For 14 films with (001) faces, we calculated the surface energy and mean nearest-neighbour distance with PET-OMat-S, using UPET 0.3.1. The results are collected in the table below.

| crystal | crystal structure | film | surface energy (J/m²) | mean nearest-neighbour distance (Å) |
|---|---|---|---|---|
| LiCl(001) | rock salt | 10.3 Å | 0.12 | 2.49 |
| In(001) | bcc | 5.7 Å | 0.41 | 3.29 |
| NiAuSn(001) | I4/mmm | 12.5 Å | 0.56 | 2.69 |
| ScN(001) | rock salt | 15.8 Å | 1.16 | 2.22 |
| Fe2TeO6(001) | P4_2/mnm | 4.5 Å | 1.46 | 1.94 |
| Zn2Cu3(001) | Immm | 13.3 Å | 1.56 | 2.54 |
| Cu(001) | fcc | 19.6 Å | 1.60 | 2.54 |
| NiRuGe2(001) | P2_1 | 14.2 Å | 1.65 | 2.42 |
| Ni2Pd(001) | C2/c | 6.3 Å | 1.66 | 2.52 |
| Ni2Si(001) | Pnma | 3.5 Å | 2.02 | 2.29 |
| Co2Ir(001) | C2/c | 6.3 Å | 2.11 | 2.53 |
| Ni(001) | fcc | 10.4 Å | 2.44 | 2.45 |
| Ta(001) | bcc | 14.8 Å | 2.50 | 2.82 |
| Ta2NbC3(001) | Immm | 4.7 Å | 3.07 | 2.19 |

Sorting the crystals by surface energy does not bring any clear order into their mean nearest-neighbour distances.